This table covers 10 crystals of space group Cm that contain nitrogen. It gives their band gaps, calculated with PBEsol. The program was GPAW. The geometries come from an earlier relaxation with PBE. The mean atomic mass is taken directly from the formula.

```
crystal,mean atomic mass (u),band gap (eV)
B2PN,16.7,0.000
GaAl3N4,25.8,3.334
Sc2Al3GaN6,27.1,1.320
B2AsN,27.6,0.000
Sc2AlGaN4,30.3,0.942
YAl2N3,30.8,2.295
ScAl4GaIn2N8,35.3,1.874
B2SbN,39.3,0.000
Y3Al3In2N8,43.1,1.376
Al3Ga2As3N2,47.3,0.000
```

Compare Sc2AlGaN4 and YAl2N3. Mean atomic mass: 30.3 u and 30.8 u. Band gap: 0.942 eV and 2.295 eV. Similar mean atomic mass, different band gap. There is no clear link between the mean atomic mass and the band gap in these data. Split the table. The 3 crystals that contain boron average 0.000 eV in band gap. The others average 1.592 eV.

Band gaps calculated with PBEsol are usually smaller than measured ones.